The volume per atom, shear modulus and Poisson's ratio shown for the following 15 crystals that contain tin were obtained by calculation, with LDA as the method and the unnamed code as the code.

```
crystal                volume per atom (Å³)  shear modulus (GPa)  Poisson's ratio
Sc2CdSnO6 (P-6m2)                      12.6                   32           0.4015
Cu3Au4PdSn4 (C2/m)                     17.4                   35           0.3717
CePdSn (half-Heusler)                  23.6                   36           0.3412
Ge2SnPbSe4 (P4/mmm)                    24.1                   40           0.2390
Si2Sn3C (I-4m2)                        22.4                   42           0.2747
Li8SnO6 (P6_3cm)                        9.3                   46           0.2631
Si7Ge7SnC (R3m)                        19.9                   55           0.2390
Si7Ge3SnC5 (Cm)                        14.0                   80           0.2493
W2MoSn6 (C222)                         18.7                   81           0.2746
WMo2Sn6 (C222)                         18.7                   82           0.2671
MoSn2 (P6_222)                         18.7                   83           0.2604
BaSrTiSnO6 (Pmm2)                      12.6                   98           0.2507
SiSn3C4 (P-43m)                        14.0                  106           0.2321
Si7GeSnC7 (R3m)                        11.9                  123           0.2217
Si3SnC4 (P-43m)                        11.3                  153           0.2013
```

- The shear modulus ranges from 32 GPa for Sc2CdSnO6 to 153 GPa for Si3SnC4.
- Crystals with a higher shear modulus tend to have a lower Poisson's ratio.
- The trend does not hold for WMo2Sn6 and Ge2SnPbSe4. Although WMo2Sn6 has a higher shear modulus (82 GPa versus 40 GPa), its Poisson's ratio is higher, at 0.2671 compared with 0.2390.
- MoSn2 and Si7Ge7SnC likewise depart from the pattern. The shear modulus is higher for MoSn2 (83 GPa) than for Si7Ge7SnC (55 GPa), whereas the Poisson's ratio is higher for MoSn2 (0.2604) than for Si7Ge7SnC (0.2390).
- The 6 crystals that contain silicon have a mean shear modulus of 93 GPa, while the others have a mean of 59 GPa.